The table lists the maximum atomic spin moment and gap between filled and empty levels of 12 point defects in crystals that contain iron, calculated with PBE in CP2K 2026.2. All structures were first relaxed with PBEsol and then used for these calculations.

```
crystal     crystal structure                                                                 defect  max. spin moment of an atom (μB)  gap between filled and empty levels (eV)
Fe2TeSO8F2                 C2                                       O interstitial, cell of 29 atoms                               4.1                                     0.805
LaFeBi2O6                  R3                      Fe-on-Bi antisite (site 1 of 2), cell of 30 atoms                               4.1                                     0.739
ScFeO3                    R32                                           Sc vacancy, cell of 39 atoms                               4.0                                     0.588
FePO4                  P2_1/c                                             Co-doped, cell of 24 atoms                               4.2                                     0.329
Mg3FeF8                  Cmmm                              F vacancy (site 1 of 3), cell of 23 atoms                               3.8                                     0.236
TiFe2PbO6                  R3                             Fe vacancy (site 1 of 2), cell of 39 atoms                               3.9                                     0.210
BiFeO3                    R3c                                             Mn-doped, cell of 30 atoms                               3.9                                     0.143
KFeSe2                   C2/c                                           Fe vacancy, cell of 31 atoms                               3.0                                     0.100
NaFeO2                   C2/m                                             Ag-doped, cell of 32 atoms                               4.0                                     0.020
Ga3Fe                P4_2/mnm                                                               8.33% Ge                               0.3                                     0.000
AlFeBi2O6                  R3                                             Cd-doped, cell of 40 atoms                               3.9                                     0.000
FeRuS4                   P2/m  Ru vacancy, +1.5% biaxial strain in the (010) plane, cell of 23 atoms                               0.0                                     0.000
```

Ordered by maximum atomic spin moment, the crystals fall roughly into the same order of gap between filled and empty levels. One departure from this trend concerns Ag-doped NaFeO2 and the F vacancy in Mg3FeF8. Although the maximum atomic spin moment of Ag-doped NaFeO2 is larger (4.0 μB versus 3.8 μB), its gap between filled and empty levels is smaller (0.020 eV versus 0.236 eV). A further exception is Cd-doped AlFeBi2O6, which has a larger maximum atomic spin moment than the Fe vacancy in KFeSe2 (3.9 μB against 3.0 μB) but a smaller gap between filled and empty levels (0.000 eV against 0.100 eV). The maximum atomic spin moment ranges from 0.0 μB for the Ru vacancy in FeRuS4 to 4.2 μB for Co-doped FePO4.